## Crystals that contain strontium, calculated volume per atom, density and minimum direct gap

Below are the calculated volume per atom, density and minimum direct gap of 14 crystals that contain strontium. All values were obtained with r2SCAN+D3(BJ) in VASP.

```
crystal        structure  volume per atom (Å³)  density (g/cm³)  minimum direct gap (eV)
SrTe           rock salt                37.062              4.8                    2.858
Sr2Si       antifluorite                36.420              3.1                    0.507
SrCaBr4           P4/nmm                33.408              3.7                    4.163
K2SrH2Br2         P4/mmm                31.777              2.4                    3.409
SrMg2Bi2           P-3m1                31.564              5.8                    1.137
Na4SrTe2F2        P4/mmm                30.469              2.9                    1.071
SrSe           rock salt                30.371              4.6                    3.205
KSrIn3P4           P-43m                29.629              3.7                    0.665
NaSrIn3P4          P-43m                27.226              3.9                    0.716
SrS            rock salt                27.189              3.7                    3.354
SrPbCl4           P4/nmm                27.096              4.5                    3.985
SrBiS2F           P4/nmm                22.577              5.6                    1.017
SrO               P4/nmm                16.265              5.3                    4.243
Sr2PbO4             Pbam                15.598              6.8                    2.055
```

The volume per atom varies without clear dependence on the minimum direct gap in this table. In the series SrS 3.354 eV, SrSe 3.205 eV, SrTe 2.858 eV, one element is replaced by the next one down its group, and the minimum direct gap falls at each step. The minimum direct gap ranges from 0.507 eV for Sr2Si to 4.243 eV for SrO. SrCaBr4 and SrO have nearly the same minimum direct gap (4.163 eV and 4.243 eV), but their volume per atom differs clearly: 33.408 Å³ against 16.265 Å³.